Table of crystals of space group Fmm2 that contain iridium with formation energy, lattice parameter b, volume per atom and density

7 crystals of space group Fmm2 that contain iridium, each with its formation energy, lattice parameter b, volume per atom and density. The numbers come from my PBEsol calculations in VASP.

\begin{tabular}{lrrrr}
\hline
crystal & formation energy (eV/atom) & b (Å) & volume per atom (Å³) & density (g/cm³) \\
\hline
La3Fe4Ir4B6 & -0.54 & 9.668 & 12.842 & 11.21 \\
Fe3Ni4Ir2 & 0.00 & 10.544 & 11.511 & 12.61 \\
Co5Ir3Mo8 & -0.12 & 10.635 & 13.329 & 12.76 \\
Ni3IrRu4 & 0.11 & 8.280 & 12.467 & 12.86 \\
Co3Ir5Mo8 & -0.21 & 10.776 & 13.840 & 14.29 \\
Co5Ir3 & 0.02 & 8.298 & 11.936 & 15.15 \\
PtIr7 & 0.12 & 8.894 & 14.263 & 22.42 \\
\hline
\end{tabular}

Where the lattice parameter b is larger, the formation energy is mostly lower. One exception: Co5Ir3Mo8 has a larger lattice parameter b than La3Fe4Ir4B6, 10.635 Å against 9.668 Å, but its formation energy is higher, -0.12 eV/atom against -0.54 eV/atom.